The table below lists the lattice parameter a, density and minimum direct gap of 7 crystals of space group P4/nmm that contain nitrogen, calculated with PBE in Quantum ESPRESSO. The mean atomic mass is not a calculated quantity but follows directly from the chemical formula.

```
crystal  a (Å)  density (g/cm³)  mean atomic mass (u)  minimum direct gap (eV)
InAlN2    3.15             6.43                 42.45                      1.6
GaInN2    3.21             7.68                 53.14                      0.9
ScInN2    3.26             6.37                 46.95                      0.6
YInN2     3.44             6.90                 57.94                      0.8
BaZnNF    3.83             5.90                 58.93                      1.6
SrSnN2    4.02             5.67                 58.59                      0.8
LuN       4.14            10.85                 94.49                      0.7
```

The lattice parameter a is largest for LuN (4.14 Å) and smallest for InAlN2 (3.15 Å). Crystals with a larger lattice parameter a tend to have a higher mean atomic mass as well. An exception is ScInN2: its lattice parameter a (3.26 Å) is larger than that of GaInN2 (3.21 Å), yet its mean atomic mass (46.95 u) is lower than that of GaInN2 (53.14 u). The mean lattice parameter a is 3.26 Å for the 4 crystals that contain indium and 4.00 Å for the rest of the set.